Table of band gaps, crystals that contain antimony

For 8 crystals that contain antimony, band gaps were computed. The method was rev-vdW-DF2, and the program was Quantum ESPRESSO 7.5. The table shows the results. The column for mean atomic mass is not a result of the calculations. It is taken from the formula.

```
crystal       structure  mean atomic mass (u)  band gap (eV)
Sb2O3            P2_1/c                 58.30           2.20
InGe2SbS5          P3m1                 60.24           0.71
YGeSb3Te7          P3m1                118.33           0.39
GeSb2Te4             Cm                118.08           0.24
Sn3Sb6Te7Se5         P1                113.08           0.15
GaInSbN             R3m                 80.08           0.00
Ge2Sb2O5          P-3m1                 52.09           0.00
InSbAsP             R3m                 85.62           0.00
```

In this table, the band gap does not follow the mean atomic mass in any clear way.